We calculate the bulk modulus, shear modulus and density of 8 crystals of two elements with MACE-MPA-0, using MACE, and collect the results below.

| crystal | structure | bulk modulus (GPa) | shear modulus (GPa) | density (g/cm³) |
|---|---|---|---|---|
| AlNi | P4/mmm | 171 | 70.02 | 5.93 |
| Zn4Cu | C2/m | 80 | 32.73 | 7.73 |
| PrCd3 | Fm-3m | 50 | 22.01 | 8.07 |
| Fe3Ni2 | R-3m | 175 | 51.34 | 8.10 |
| Ni5Pd | P-3m1 | 192 | 72.84 | 9.37 |
| NbRu | P4/mmm | 203 | 58.45 | 10.06 |
| TaB2 | P6/mmm | 240 | 221.80 | 12.16 |
| PdIr3 | Cu3Au type | 328 | 156.33 | 19.54 |

Crystals with a higher bulk modulus mostly have a higher density as well. Compare AlNi and PrCd3. The bulk modulus of AlNi is higher, 171 GPa against 50 GPa, yet its density of 5.93 g/cm³ is lower than the 8.07 g/cm³ of PrCd3. PdIr3 has the highest density in the table, at 19.54 g/cm³, and AlNi the lowest, at 5.93 g/cm³. Splitting the table, the 3 crystals that contain nickel give a mean density of 7.80 g/cm³, the remaining ones 11.51 g/cm³.